## Table of band gaps for crystals of space group R-3

For 8 crystals of space group R-3, band gaps were computed with LDA, using GPAW 26.7.0, and are collected below. Relaxation of the structures was done separately, with r2SCAN, ahead of these runs. Mean atomic mass comes from the chemical formula, not from the calculations.

```
crystal   mean atomic mass (u)  band gap (eV)
AlInSe3                   75.7            0.0
KAuC2N2                   48.0            2.4
AlInS3                    47.6            1.2
AlInO3                    38.0            2.6
NaY2FeO6                  35.3            0.7
MnGeO3                    35.1            0.9
RbAsF6                    34.3            5.3
Si                        28.1            0.0
```

For AlInO3 2.6 eV, AlInS3 1.2 eV, AlInSe3 0.0 eV, where only one element changes down a group, the band gap falls steadily. For this set, mean atomic mass shows no obvious dependence on band gap.

Band gaps calculated with LDA are usually smaller than measured ones.